Calculations with HSE06 in the unnamed code provided the maximum gap near the Fermi level and change in volume per atom of 10 gallium-doped crystals, which are presented in the following table.

```
crystal   crystal structure                      defect  max. gap near the Fermi level (eV)  change in volume (%)
InAgO2                 R-3m  Ga-doped, cell of 28 atoms                                1.66                -2.896
Sr2SnO4                Cmce  Ga-doped, cell of 28 atoms                                3.91                -1.711
InAs               wurtzite  Ga-doped, cell of 36 atoms                                0.43                -1.163
Sr4SnO6                R-3c  Ga-doped, cell of 44 atoms                                3.97                -0.943
AlAgTe2               I-42d  Ga-doped, cell of 32 atoms                                1.91                 0.030
Al2Ru                  Fddd  Ga-doped, cell of 48 atoms                                0.59                 0.043
MgHg3Te4              I-42m  Ga-doped, cell of 32 atoms                                0.65                 0.063
BaSi2                P4_332  Ga-doped, cell of 24 atoms                                0.25                 0.755
ZnAg2I4              Pmn2_1  Ga-doped, cell of 28 atoms                                1.40                 1.118
Mg2SiO4               P-3m1  Ga-doped, cell of 42 atoms                                5.40                 1.240
```

Within this set, the maximum gap near the Fermi level offers no reliable guide to the change in volume per atom. Ga-doped Mg2SiO4 shows the largest maximum gap near the Fermi level in the set, 5.40 eV, while the smallest maximum gap near the Fermi level, 0.25 eV, is found for Ga-doped BaSi2. The mean maximum gap near the Fermi level is 3.74 eV for the 4 entries that contain oxygen and 0.87 eV for all other entries.